**Results for crystals that contain silicon: effective hole mass, effective electron mass and band gap**

We calculated the effective hole mass, effective electron mass and band gap of 6 crystals that contain silicon with PBEsol, running CP2K 2026.2, and the values are set out in the table below. The crystal structures had been relaxed beforehand with HSE06. Unlike the other columns, the mean atomic mass was not calculated but taken from the chemical formula.

| crystal | structure | mean atomic mass (u) | hole mass (mₑ) | electron mass (mₑ) | band gap (eV) |
|---|---|---|---|---|---|
| Cd4SiSnO8 | P2/m | 52 | 5.283 | 0.152 | 0.55 |
| SiGe2Sn3N8 | Cm | 46 | 0.784 | 0.164 | 0.89 |
| HfCd4SiO8 | P2/m | 56 | 2.588 | 0.208 | 1.06 |
| Zn2SiSnO6 | R3 | 37 | 2.192 | 0.250 | 2.37 |
| Si2GeSn3N8 | Cm | 43 | 0.699 | 0.274 | 1.28 |
| Si3Sn3N8 | Imm2 | 39 | 0.742 | 0.283 | 1.67 |

Crystals with a larger effective electron mass tended to have a smaller effective hole mass. One exception was HfCd4SiO8: its effective electron mass was larger than that of SiGe2Sn3N8 (0.208 mₑ against 0.164 mₑ), yet its effective hole mass, 2.588 mₑ, was larger than the 0.784 mₑ of SiGe2Sn3N8. The largest effective hole mass in the table was that of Cd4SiSnO8, 5.283 mₑ, and the smallest was that of Si2GeSn3N8, 0.699 mₑ. The mean effective hole mass was 3.354 mₑ for the 3 crystals that contain oxygen and 0.742 mₑ for the others.

Such calculations left open whether all these crystals could be made. Some of them had never existed except on paper.